This table covers 7 crystals that contain hafnium. The columns give effective hole mass and band gap, calculated with PBEsol in VASP.

| crystal | structure | hole mass (mₑ) | band gap (eV) |
|---|---|---|---|
| Hf4SiGeSn2O16 | P-4m2 | 1.470 | 3.180 |
| Sr3Hf2O7 | I4/mmm | 1.341 | 3.602 |
| Zr2HfGeO8 | R-3m | 0.995 | 2.206 |
| HfTi2O6 | P-3m1 | 0.642 | 1.494 |
| ZrHf2Pb3O9 | P4mm | 0.568 | 2.144 |
| Ba2ZrHfN4 | P4mm | 0.446 | 0.991 |
| Ca3ZrHf2N6 | C2/m | 0.384 | 0.388 |

Sr3Hf2O7 has the largest band gap in the table, 3.602 eV. The smallest band gap belongs to Ca3ZrHf2N6, with 0.388 eV. Sorted by effective hole mass, the crystals show a mostly rising band gap. A crystal with a larger effective hole mass usually has a larger band gap. Hf4SiGeSn2O16 and Sr3Hf2O7 break the trend. The effective hole mass is larger for Hf4SiGeSn2O16 (1.470 mₑ) than for Sr3Hf2O7 (1.341 mₑ). The band gap is smaller for Hf4SiGeSn2O16 (3.180 eV) than for Sr3Hf2O7 (3.602 eV). 4 crystals contain zirconium. Their mean band gap is 1.432 eV. For the others it is 2.759 eV. The calculations say nothing about whether each crystal can be made. Some of them exist only on paper.